Here are the net spin moment per atom and band gap on the k-point mesh I calculated for 14 crystals of space group P1 that contain oxygen, using r2SCAN as implemented in VASP. I should add that the structures used here had already been relaxed with PBE+U. A gap below 0.1 eV counts as zero. The mean atomic mass in the table is not a result of the calculations but follows directly from the formula.

| crystal | mean atomic mass (u) | net moment per atom (μB) | gap on the k-point mesh (eV) |
|---|---|---|---|
| MgTi2CrO6 | 26.80 | 0.00 | 0.37 |
| V2Mn2O3F9 | 26.92 | 0.56 | 0.10 |
| LiV8O13 | 28.29 | 0.68 | 0.11 |
| Ga4Ni3B3O15 | 29.10 | 0.12 | 0.00 |
| Li3LuV4O12 | 29.58 | 0.10 | 0.22 |
| Li3Mn3AgO6 | 29.96 | 0.00 | 0.45 |
| Ca2Mg2Fe9O17 | 30.11 | 0.47 | 0.00 |
| SrV2Cr2O8 | 32.42 | 0.61 | 0.32 |
| V2Cu5O6 | 39.66 | 0.23 | 0.00 |
| NbNiO3 | 39.92 | 0.20 | 0.00 |
| Ba3Sr3Cr5O15 | 45.19 | 0.46 | 0.11 |
| Ba4SrV5O15 | 45.27 | 0.12 | 0.26 |
| Sr5TaCo2O10 | 49.83 | 0.28 | 0.00 |
| La4ZnFeO8 | 57.49 | 0.29 | 0.96 |

In this set of crystals, knowing the net spin moment per atom tells you little about the band gap on the k-point mesh. These calculations do not settle whether each of these crystals can be made, and some of them exist only on paper.